Calculated band gap and volume per atom of crystals that contain oxygen

The table below lists the band gap and volume per atom I have calculated so far for 13 crystals that contain oxygen, using PBEsol in the unnamed plane-wave code.

```
crystal    structure  band gap (eV)  volume per atom (Å³)
YTlAgAuO4      P-6m2            0.0                 16.20
CsKNb2O6         R3m            2.6                 13.77
BaSrNi6O8       Immm            0.0                 13.60
Y2O3            C2/m            4.0                 13.48
MoTe3O12        P4/m            0.9                 12.97
Sc2O3            R3m            3.0                 12.06
Mg2As2O7        C2/m            3.4                 11.85
ZnCd2O3        P-3m1            0.0                 11.78
TaNb3O8         P2/m            0.0                 11.67
Sr2VReO6       Fm-3m            0.0                 11.63
LuAl2InO6     P4/mmm            0.0                  9.81
TaAlO4            Pc            3.2                  9.71
Li6MnO4       P6_3mc            1.7                  9.27
```

The values of volume per atom do not follow the band gap in any obvious way. Calculations of this kind do not show whether all of these crystals can be made, and some of them exist only on paper.